Band gaps of crystals of space group Imm2

Below are band gaps of 8 crystals of space group Imm2. They come from PBE calculations run in CP2K. Before these calculations, the structures had been relaxed with r2SCAN. The formula of each crystal fixes its mean atomic mass. The calculations play no part in it.

| crystal | mean atomic mass (u) | band gap (eV) |
|---|---|---|
| NaLaHf2O6 | 61 | 4.1 |
| NaLaZr2O6 | 44 | 3.7 |
| NaLaTi2O6 | 35 | 2.0 |
| YScAlN3 | 34 | 0.5 |
| MgCdHg3S5 | 90 | 0.4 |
| TaNbP2 | 84 | 0.0 |
| BiSbTe2Se | 133 | 0.0 |
| ScSbTe2Se | 100 | 0.0 |

The band gap increases steadily along NaLaTi2O6 2.0 eV, NaLaZr2O6 3.7 eV, NaLaHf2O6 4.1 eV. Only one element changes, going down its group. Sorting by the band gap roughly sorts the crystals by the mean atomic mass in reverse. The tendency does not hold for NaLaHf2O6 and YScAlN3. NaLaHf2O6 has a larger band gap (4.1 eV vs. 0.5 eV). Its mean atomic mass is nonetheless higher (61 u vs. 34 u). The mean band gap is 3.3 eV among the 3 crystals that contain sodium. It is 0.2 eV among the others.